**Maximum shift of a host atom and maximum gap near the Fermi level of point defects in crystals that contain molybdenum**

The table lists the maximum shift of a host atom and maximum gap near the Fermi level of 11 point defects in crystals that contain molybdenum. All values were calculated with r2SCAN+D3(BJ)-ATM in the unnamed plane-wave code.

```
crystal     crystal structure                                            defect  max. shift of a host atom (Å)  max. gap near the Fermi level (eV)
Mo2SBr2                  Cmcm                  S interstitial, cell of 31 atoms                            1.5                                 1.2
W2Mo2TeS7                P3m1        Mo vacancy (site 1 of 2), cell of 35 atoms                            0.3                                 0.4
KMo3Se3                P6_3/m                      Mo vacancy, cell of 27 atoms                            0.3                                 0.2
Mo2SeS3                    Pm                      Se vacancy, cell of 35 atoms                            0.1                                 0.5
MoS2                 P6_3/mmc                 Li interstitial, cell of 25 atoms                            0.1                                 1.0
W3MoS8                  P-6m2                  H interstitial, cell of 49 atoms                            0.1                                 0.6
W2Mo2TeSe7               P3m1        Se vacancy (site 5 of 7), cell of 35 atoms                            0.1                                 0.6
WMoSe2S2                 P3m1                  H interstitial, cell of 37 atoms                            0.1                                 0.3
WMo3Se8                 P-6m2        Se vacancy (site 4 of 4), cell of 47 atoms                            0.1                                 0.3
WMo3S8                   Pmm2         S vacancy (site 1 of 4), cell of 23 atoms                            0.0                                 0.3
Mo4TeSe4S3                 Cm  Se-on-S antisite (site 3 of 3), cell of 24 atoms                            0.0                                 0.9
```

- Sorting by maximum gap near the Fermi level gives no clear order in the maximum shift of a host atom.
- Of all entries, the S interstitial in Mo2SBr2 has the largest maximum gap near the Fermi level: 1.2 eV. At the other end is the Mo vacancy in KMo3Se3, with 0.2 eV.
- Crystals that contain tungsten: 6 entries, mean maximum gap near the Fermi level 0.4 eV. All others: mean maximum gap near the Fermi level 0.8 eV.